**The minimum optical phonon frequency, mean nearest-neighbour distance and maximum zone-centre phonon frequency without LO shift of crystals of space group Pm-3m, as calculated**

Here are 13 crystals of space group Pm-3m with their minimum optical phonon frequency, mean nearest-neighbour distance and maximum zone-centre phonon frequency without LO shift, calculated with PET-OMat-S using UPET. The average atomic mass column needs no calculation beyond the formula itself.

```
crystal	min. optical phonon at Γ (cm⁻¹)	mean nearest-neighbour distance (Å)	mean atomic mass (u)	max. phonon at Γ, no LO shift (cm⁻¹)
SrC6	-548	1.551	23	1483
CdSn3O4	-290	2.519	67	174
Ni3NCl3	-195	2.295	42	316
YP6	-174	2.334	39	543
RhRu3N	-166	2.160	84	357
Ga4N	-140	2.374	59	204
Re3SnC	-114	2.252	138	575
Na3SbTe4	-42	3.156	88	169
Sc4Se3S	-32	2.711	56	245
Ti3GaN4	142	2.136	34	547
Mg3ZnN	145	2.320	30	488
Al3InN4	168	2.140	31	728
NbV3C4	200	2.134	37	719
```

I can't see any clear relation between the maximum zone-centre phonon frequency without LO shift and the minimum optical phonon frequency in this table. Take YP6 and Ti3GaN4. Their maximum zone-centre phonon frequency without LO shift is almost equal (543 cm⁻¹ against 547 cm⁻¹), while their minimum optical phonon frequency differs clearly (-174 cm⁻¹ against 142 cm⁻¹). Looking at minimum optical phonon frequency, NbV3C4 comes out highest at 200 cm⁻¹ and SrC6 lowest at -548 cm⁻¹.

Any negative entries among the phonon frequencies are how imaginary frequencies are listed. Where they appear, the structure is not stable in this form.